Here we look at 9 crystals of space group Pmm2. For each one, the minimum direct gap and volume per atom were computed with PBE, using GPAW 26.7.0, and the results are collected in the table.

```
crystal     minimum direct gap (eV)  volume per atom (Å³)
Ta3VO10                       1.549                 12.42
Ta3SbO10                      1.657                 12.78
Ca2ZrTiO6                     3.166                 13.69
ZrTi2Pb3O9                    2.344                 14.35
Ba2ScTaO6                     1.505                 14.40
Al4As3P                       1.451                 22.89
MgCdHg2S4                     0.689                 25.68
CdHgPCl                       1.175                 29.38
CdSnSeS                       1.011                 31.91
```

- Of all the crystals listed, CdSnSeS has the largest volume per atom and Ta3VO10 the smallest volume per atom, with 31.91 Å³ and 12.42 Å³.
- Sort the rows by volume per atom and the minimum direct gap mostly drops as you go, so a larger volume per atom usually means a smaller minimum direct gap.
- Not every pair follows this rule. Ca2ZrTiO6 has a larger volume per atom than Ta3VO10 (13.69 Å³ against 12.42 Å³), yet its minimum direct gap is larger: 3.166 eV against 1.549 eV.
- A mean volume per atom of 13.53 Å³ for the 5 crystals that contain oxygen stands against 27.46 Å³ for all the others.